Calculations with PBE+D3(BJ) in CP2K 2026.2 supply the formation energy, mean nearest-neighbour distance and density of the 19 crystals that contain silver gathered in the following table. The mean atomic mass in the table is not a result of the calculations but follows from the formula.

```
crystal            formation energy (eV/atom)  mean nearest-neighbour distance (Å)  mean atomic mass (u)  density (g/cm³)
Cs2LiAgCl4 (P4mm)                       -1.71                                2.737                  65.3             3.58
ZnAg2GeS4 (I-4)                         -0.48                                2.330                  60.2             4.69
AgAsS2 (R-3m)                           -0.18                                2.618                  61.7             5.54
CdAg2GeSe4 (Aem2)                       -0.23                                2.485                  89.6             5.64
CdAg2GeSe4 (P1)                         -0.23                                2.485                  89.6             5.64
Ag3SI (R3)                              -0.19                                2.621                  96.5             7.03
AgAuICl (Pmm2)                          -0.20                                2.717                 116.8             7.52
ZnAgN (P6_3/mmc)                         0.48                                2.245                  62.4             7.70
In2AgSn2 (I4mm)                          0.02                                3.137                 115.0             7.75
CuAg5Sb2 (Pm)                            0.08                                2.870                 105.8             9.59
CuAg5Sn2 (Pm)                            0.02                                2.864                 105.0             9.73
Ag2Bi3 (P-3m1)                           0.13                                3.024                 168.5            10.32
Ag2Bi (P6/mmm)                           0.16                                2.940                 141.6            10.73
Ag2HgGe (F-43m)                          0.20                                2.905                 122.2            10.76
Tl3Ag (Fm-3m)                            0.16                                3.246                 180.3            11.37
Ag2HgBi (F-43m)                          0.22                                3.062                 156.3            11.75
InAgAu2 (P-6m2)                          0.01                                2.760                 154.2            11.92
AgAu2Bi (P-6m2)                          0.12                                2.780                 177.7            12.92
AlAgAu5Sn (R3m)                         -0.07                                2.760                 154.8            14.40
```

At the top of the range in mean nearest-neighbour distance stands Tl3Ag with 3.246 Å, while ZnAgN, with 2.245 Å, sits at the bottom. Where the mean atomic mass is higher, the mean nearest-neighbour distance is usually larger too. One exception is AgAu2Bi: its mean atomic mass is higher than that of In2AgSn2 (177.7 u against 115.0 u), yet its mean nearest-neighbour distance, 2.780 Å, is smaller than that of In2AgSn2, 3.137 Å.